## Density of states near the Fermi level and volume per atom of crystals of space group Pmm2

For each of 6 crystals of space group Pmm2, we calculated the density of states near the Fermi level and volume per atom with LDA, using VASP 6.6.1.

| crystal | DOS within 0.2 eV of the Fermi level (states/eV per atom) | volume per atom (Å³) |
|---|---|---|
| La2ScTa | 1.288 | 24.399 |
| ZnCd3Pt3Sn | 0.349 | 16.856 |
| ZrTaSiGe | 0.455 | 16.817 |
| Nb3Al2Mo3 | 0.879 | 15.623 |
| TiNbPb2O6 | 0.244 | 12.533 |
| AlWN2 | 0.234 | 9.376 |

- The highest density of states near the Fermi level in the table, 1.288 states/eV per atom, is found for La2ScTa. At the other end, AlWN2 has the lowest density of states near the Fermi level, 0.234 states/eV per atom.
- There is a general trend for the density of states near the Fermi level and the volume per atom to rise together, although it does not hold for every crystal.
- The trend has exceptions. Nb3Al2Mo3 has a higher density of states near the Fermi level than ZnCd3Pt3Sn (0.879 states/eV per atom against 0.349 states/eV per atom), yet its volume per atom, 15.623 Å³, is smaller than that of ZnCd3Pt3Sn, 16.856 Å³.